Elastic constant C11 and volume per atom of crystals of the CsCl type

Listed here are 9 crystals of the CsCl type with their elastic constant C11 and volume per atom, calculated with PBE in SIESTA 5.4.2.

```
crystal  C11 (GPa)  volume per atom (Å³)
TiCo           258                13.263
TiCu           170                14.562
TiPt           169                16.017
TaMo           387                16.849
ZrCu           144                17.426
MgAg            83                18.639
LiMg            40                20.184
LuMg            55                25.671
SrCa            20                45.937
```

At 387 GPa, the elastic constant C11 of TaMo is the highest in the set. The elastic constant C11 of SrCa is the lowest, at 20 GPa. The elastic constant C11 tends to fall as the volume per atom rises. For TaMo and TiCu the order is not as expected. TaMo has a larger volume per atom (16.849 Å³ against 14.562 Å³) and a higher elastic constant C11 (387 GPa against 170 GPa). Averaged over the 3 crystals that contain magnesium, the elastic constant C11 is 59 GPa. The other crystals average 191 GPa.